Each row is one of 11 point defects in crystals that contain boron, with its maximum atomic spin moment and gap between filled and empty levels as calculated with r2SCAN in VASP. One thing to keep in mind is that the structures were relaxed beforehand with a different method, PBEsol.

| crystal | crystal structure | defect | max. spin moment of an atom (μB) | gap between filled and empty levels (eV) |
|---|---|---|---|---|
| ScBO3 | R-3c | 25% Sn | 0.40 | 0.2 |
| LiBO2 | I-42d | H interstitial, cell of 33 atoms | 0.38 | 3.0 |
| BN | wurtzite | H interstitial, cell of 37 atoms | 0.37 | 1.9 |
| B2SbAs | R3m | Sb vacancy, cell of 27 atoms | 0.36 | 0.1 |
| Li3BN2 | I4_1/amd | B vacancy, cell of 23 atoms | 0.35 | 0.8 |
| Al5BN6 | R3 | B interstitial, cell of 49 atoms | 0.27 | 1.7 |
| BaGaBH2O3 | P6_3/m | 25% Ge | 0.24 | 0.8 |
| Al3BN4 | P-42m | H interstitial, +2.4% biaxial strain in the (001) plane, cell of 33 atoms | 0.21 | 0.5 |
| Sr2BBrN2 | R-3m | S-doped, cell of 24 atoms | 0.20 | 0.0 |
| B4C | R-3m | B vacancy (next to 5 B and 1 C), cell of 29 atoms | 0.14 | 0.0 |
| NaBF4 | Cmcm | Na vacancy, cell of 35 atoms | 0.11 | 0.0 |

Nothing in the table has a maximum atomic spin moment above that of ScBO3 with 25% Sn, 0.40 μB, or below that of the Na vacancy in NaBF4, 0.11 μB. Broadly, crystals with a larger maximum atomic spin moment also have a larger gap between filled and empty levels, though not every pair follows this. One exception is ScBO3 with 25% Sn against the B interstitial in Al5BN6: ScBO3 with 25% Sn has the larger maximum atomic spin moment (0.40 μB against 0.27 μB), yet its gap between filled and empty levels is smaller, 0.2 eV against 1.7 eV. If we take just the 3 crystals that contain oxygen, their maximum atomic spin moment averages 0.34 μB, against 0.25 μB for the other crystals.